### Zinc-doped crystals: distance to the site's neighbours and substitution energy

The table lists the distance to the site's neighbours and substitution energy of 11 zinc-doped crystals. All values were calculated with MACE-MPA-0+D3(BJ) in MACE.

| crystal | crystal structure | defect | mean distance to neighbours (Å) | substitution energy (eV) |
|---|---|---|---|---|
| ZrO2 | P2_1/c | Zn-doped, cell of 24 atoms | 2.2401 | 9.737 |
| Mg4GeSnO8 | P3m1 | Zn-doped, cell of 28 atoms | 2.2344 | 3.103 |
| Sc2GaInO6 | R3 | Zn-doped, cell of 40 atoms | 2.1321 | 2.346 |
| AlGa3As2P2 | Cm | Zn-doped, cell of 32 atoms | 2.3861 | 0.716 |
| AlBP2 | P3m1 | Zn-doped, cell of 36 atoms | 2.2645 | 0.704 |
| AlGaIn2O6 | Cm | Zn-doped, cell of 30 atoms | 1.9455 | 0.678 |
| GaSe | P6_3/mmc | Zn-doped, −0.8% biaxial strain in the (0001) plane, cell of 32 atoms | 2.4482 | 0.604 |
| AlGaInP3 | P3m1 | Zn-doped, cell of 36 atoms | 2.3998 | 0.535 |
| GaIn5S6 | – | Zn-doped, sheet, cell of 36 atoms | 2.4221 | 0.364 |
| GaIn3P4 | P-43m | Zn-doped, cell of 32 atoms | 2.4003 | 0.295 |
| GaAgTe2 | I-42d | Zn-doped, cell of 32 atoms | 2.6802 | −0.199 |

The substitution energy ranged from −0.199 eV for Zn-doped GaAgTe2 to 9.737 eV for Zn-doped ZrO2. Where the substitution energy was higher, the distance to the site's neighbours was mostly smaller.

Not every pair followed it. Zn-doped ZrO2 had a higher substitution energy than Zn-doped AlGaIn2O6 (9.737 eV against 0.678 eV), but a distance to the site's neighbours of 2.2401 Å, which was larger than the 1.9455 Å of Zn-doped AlGaIn2O6. Averaged over the 8 crystals that contain gallium, the substitution energy was 0.667 eV. For the remaining crystals the mean was 4.515 eV.

Each defect was neutral, and its energy was referenced to the pure elements with which atoms were exchanged.